**A look at elemental crystals through their density of states near the Fermi level and density**

Here are 16 elemental crystals, each with its density of states near the Fermi level and density as calculated by PBE+D2. The calculations were run in Quantum ESPRESSO 7.5.

| crystal | structure | DOS within 0.2 eV of the Fermi level (states/eV per atom) | density (g/cm³) |
|---|---|---|---|
| Ag | P6_3/mmc | 0.28 | 10.19 |
| Sn | bcc | 0.60 | 7.16 |
| Se | Pm-3m | 0.48 | 5.99 |
| Ag | fcc | 0.27 | 10.32 |
| Co | fcc | 1.12 | 9.37 |
| Co | hcp | 0.85 | 9.45 |
| Ni | fcc | 1.60 | 9.42 |
| Ag | hcp | 0.29 | 10.17 |
| Te | C2/m | 0.49 | 6.79 |
| Ru | hcp | 0.79 | 12.61 |
| Sn | fcc | 0.56 | 6.68 |
| Sn | hcp | 0.56 | 6.80 |
| Sn | diamond | 0.05 | 5.76 |
| Se | Pbam | 0.49 | 5.88 |
| Tc | hcp | 0.96 | 11.62 |
| Sn | I4_1/amd | 0.47 | 7.30 |

There is no evident pattern connecting the density of states near the Fermi level with the density among these crystals.